### Crystals of four elements: computed net spin moment per atom, density of states near the Fermi level and degree of spin polarisation near the Fermi level

Below are the net spin moment per atom, density of states near the Fermi level and degree of spin polarisation near the Fermi level of 7 crystals of four elements. These were computed, not measured. We used AM05 as run in SIESTA 5.4.2. The mean atomic mass was not a result of the calculations. It followed from the formula.

```
crystal,mean atomic mass (u),net moment per atom (μB),DOS within 0.2 eV of the Fermi level (states/eV per atom),degree of spin polarisation (%)
HfTi2VN4 (P2/m),48,0.0,0.486,0.13
BaRu2PbO6 (Imm2),64,0.3,0.565,1.96
Sr2FeMoSe6 (Fm-3m),80,0.5,0.888,3.51
ZrVW2Si4 (Pm),78,0.1,0.709,7.32
Sr2FeWSe6 (Fm-3m),89,0.4,0.781,13.48
MnZnSeS (R3m),58,1.2,0.160,20.61
V2Sb2P3Cl3 (Pmm2),54,0.4,0.695,44.01
```

The highest density of states near the Fermi level belonged to Sr2FeMoSe6. It came to 0.888 states/eV per atom. The lowest belonged to MnZnSeS, at 0.160 states/eV per atom. We saw a tendency in the table. Where the mean atomic mass was higher, the density of states near the Fermi level was mostly higher too. The tendency failed for BaRu2PbO6 and V2Sb2P3Cl3. BaRu2PbO6 had a higher mean atomic mass (64 u against 54 u). But its density of states near the Fermi level of 0.565 states/eV per atom was lower than the 0.695 states/eV per atom of V2Sb2P3Cl3.